## Arsenic vacancies: maximum gap near the Fermi level and defect formation energy

The numbers in this table are calculated, not measured: maximum gap near the Fermi level and defect formation energy for 11 arsenic vacancies, from PBEsol runs in VASP.

```
crystal      crystal structure                                                defect  max. gap near the Fermi level (eV)  defect formation energy (eV)
Al4AsP3                     Cm                          As vacancy, cell of 31 atoms                                0.99                           3.8
Al2AsP                    P3m1                          As vacancy, cell of 35 atoms                                0.90                           3.6
GaAlAs2                    R3m  As vacancy (next to 1 Al and 3 Ga), cell of 27 atoms                                0.74                           3.5
Al4GaAs5                  Imm2  As vacancy (next to 2 Al and 2 Ga), cell of 29 atoms                                0.55                           3.6
Al2GaAs3                  Imm2  As vacancy (next to 2 Al and 2 Ga), cell of 29 atoms                                0.51                           3.7
AlInAsP                     Cc                          As vacancy, cell of 31 atoms                                0.49                           3.1
In3AsP2                   Imm2                          As vacancy, cell of 29 atoms                                0.47                           2.5
GaInAs2                  P-4m2                          As vacancy, cell of 31 atoms                                0.46                           2.6
K2GeAs2                   Ibam                          As vacancy, cell of 29 atoms                                0.46                           1.4
GaIn3As2P2                  Pm  As vacancy (next to 1 Ga and 3 In), cell of 31 atoms                                0.46                           1.8
Ga2In3As2P3                R3m  As vacancy (next to 1 Ga and 3 In), cell of 29 atoms                                0.30                           1.9
```

Of all crystals in the table, the As vacancy in Al4AsP3 has the highest defect formation energy (3.8 eV) and the As vacancy in K2GeAs2 the lowest defect formation energy (1.4 eV). In most cases the crystal with the larger maximum gap near the Fermi level also has the higher defect formation energy. Not every pair follows it. For the As vacancy in GaAlAs2 the maximum gap near the Fermi level is 0.74 eV and for the As vacancy in Al2GaAs3 it is 0.51 eV, but the defect formation energy of the As vacancy in GaAlAs2 (3.5 eV) is lower than that of the As vacancy in Al2GaAs3 (3.7 eV). We treat the defects as neutral and give their energies for exchange of atoms with the pure elements.